Listed below are the densities of states near the Fermi level of 20 crystals that contain selenium, as obtained from calculations at the PBE level with GPAW 26.7.0. Prior to these calculations, all structures were relaxed with PBE+D3(BJ). Unlike the other columns, the mean atomic mass is not a result of the calculations but is obtained from the formula of each crystal. It should be kept in mind that such calculations do not show whether every one of these crystals can be synthesised. Some are known only on paper.

| crystal | structure | DOS within 0.2 eV of the Fermi level (states/eV per atom) | mean atomic mass (u) |
|---|---|---|---|
| Hf3Te4Se2 | P3m1 | 0.24 | 133.76 |
| PtSnSe4 | P-3m1 | 0.16 | 104.95 |
| ZrTeSe | P3m1 | 0.26 | 99.27 |
| Nb2SeS3 | P3m1 | 0.88 | 60.16 |
| VSbSe4 | P2/m | 0.61 | 81.43 |
| TiMoSe2S2 | P-6m2 | 0.21 | 60.98 |
| TiSeS | P3m1 | 0.25 | 52.97 |
| TaSe2 | P6_3/mmc | 0.82 | 112.96 |
| ScNbSe2S2 | P3m1 | 0.93 | 59.99 |
| ReTeSe | P-6m2 | 0.86 | 130.93 |
| TiWSe2S2 | P-6m2 | 0.21 | 75.63 |
| TiSn2Se6 | R-3 | 0.44 | 84.35 |
| TaSn2SeS5 | Cm | 0.21 | 73.07 |
| TaReSe4 | P-6m2 | 0.75 | 113.84 |
| Ti3Se4S2 | P3m1 | 0.29 | 58.18 |
| TiSbTe2Se2 | Pm | 0.38 | 97.13 |
| Zr3Te4Se2 | P3m1 | 0.29 | 104.67 |
| ReWSe2S2 | P3m1 | 0.48 | 98.69 |
| ReMoSe4 | P-6m2 | 0.56 | 99.67 |
| Ti3Te4Se2 | P3m1 | 0.42 | 90.22 |

The data do not indicate a systematic dependence of the mean atomic mass on the density of states near the Fermi level. Of the crystals in the table, 4 contain rhenium. Their density of states near the Fermi level averages 0.66 states/eV per atom, against 0.41 states/eV per atom for the others.